# On the maximum atomic spin moment, distance to the site's neighbours and maximum gap near the Fermi level of nitrogen-doped crystals that contain oxygen

We calculated the maximum atomic spin moment, distance to the site's neighbours and maximum gap near the Fermi level of 10 nitrogen-doped crystals that contain oxygen with PBEsol, running Quantum ESPRESSO 7.5, and the values are set out in the table below.

```
crystal   crystal structure                     defect  max. spin moment of an atom (μB)  mean distance to neighbours (Å)  max. gap near the Fermi level (eV)
ScZnInO4                R3m  N-doped, cell of 28 atoms                             0.521                            2.052                                1.06
ZrO2                 P2_1/c  N-doped, cell of 24 atoms                             0.571                            2.133                                2.36
VO2                    Pnma  N-doped, cell of 24 atoms                             0.712                            1.725                                1.07
BaZrO3               I4/mcm  N-doped, cell of 30 atoms                             0.597                            2.158                                2.17
YClO                 P4/nmm  N-doped, cell of 24 atoms                             0.610                            2.266                                3.77
LiCrO2                 R-3m  N-doped, cell of 28 atoms                             2.273                            2.059                                0.35
SrLaAlO4               I4mm  N-doped, cell of 35 atoms                             0.563                            2.010                                2.26
Na2PHO4                P2_1  N-doped, cell of 32 atoms                             0.464                            1.611                                3.09
ZrSO                  P2_13  N-doped, cell of 24 atoms                             0.518                            2.804                                1.76
La3YO6                 P3m1  N-doped, cell of 30 atoms                             0.579                            2.348                                2.82
```

In this table, knowing the maximum atomic spin moment of a crystal said little about its maximum gap near the Fermi level.